The following table reports calculated elastic constant C33, shear modulus and elastic constant C11 for 12 crystals that contain platinum. The calculations were made with MACE-MPA-0, and MACE was used throughout. The mean atomic mass is not a result of the calculations. It follows directly from the chemical formula.

```
crystal        structure  C33 (GPa)  shear modulus (GPa)  C11 (GPa)  mean atomic mass (u)
PtIrW6            P4/mmm        353                   67        350                186.29
Fe5Co3Pt2         P4/mmm        256                   84        300                 84.62
FeCoNiPt          P4/mmm        326                  102        293                 92.14
TiPdPt2             P4mm        287                   59        289                136.11
NiPtSi              P3m1        166                   45        267                 93.95
Pt2SiGe             P4mm        368                   59        232                122.72
Mn2Fe2Co2PdPt        R3m        278                   58        228                 80.12
CoCu6Pt            P-6m2        266                   51        224                 79.41
Al3Pd3PtGe            R3        238                   55        207                 83.49
CoNi2Cu4Pt        P4/mmm        215                   65        206                 78.20
PtBi           NiAs type        189                   27        127                202.03
CuPtSn2            P-3m1        171                   23        105                124.01
```

- The shear modulus generally increases with the elastic constant C11. Where the elastic constant C11 is higher, the shear modulus is for the most part higher too.
- An exception is found in NiPtSi and CoNi2Cu4Pt. The elastic constant C11 of NiPtSi is higher (267 GPa against 206 GPa), but its shear modulus, at 45 GPa, is lower than that of CoNi2Cu4Pt, at 65 GPa.
- Of the crystals in the table, FeCoNiPt has the highest shear modulus, at 102 GPa, and CuPtSn2 the lowest, at 23 GPa.
- The 3 crystals that contain iron have a mean shear modulus of 81 GPa, while the remaining crystals have a mean of 50 GPa.
- FeCoNiPt and TiPdPt2 have nearly the same elastic constant C11 (293 GPa and 289 GPa) but clearly different values of shear modulus (102 GPa and 59 GPa).